## Screening of crystals of three elements by density, effective hole mass and effective electron mass

This table brings together the density, effective hole mass and effective electron mass of 8 crystals of three elements. The numbers come from calculations with PBEsol in VASP.

```
crystal,density (g/cm³),hole mass (mₑ),electron mass (mₑ)
Li2PdH4 (I4/mmm),3.3,1.1,0.33
Zn4CdS5 (I-4m2),4.4,0.3,0.16
Ba3SnS5 (I4/mcm),4.6,0.7,0.64
AlB2As3 (Imm2),4.6,0.2,0.33
Mg2Cd3Te5 (R3m),5.0,0.2,0.10
Cd2TeS (P-4m2),5.4,0.2,0.06
Y3In2N5 (R-3m),6.9,0.4,0.31
Hf2SiN4 (Imma),9.2,0.6,0.34
```

There is a general tendency for a larger effective electron mass to come with a larger effective hole mass, with some exceptions. Not every crystal fits, though. Zn4CdS5 has an effective hole mass of 0.3 mₑ against 0.2 mₑ for AlB2As3, but its effective electron mass, at 0.16 mₑ, is smaller than the 0.33 mₑ of AlB2As3. Averaged over the 3 crystals that contain cadmium, the effective hole mass is 0.2 mₑ. For the others it is 0.6 mₑ.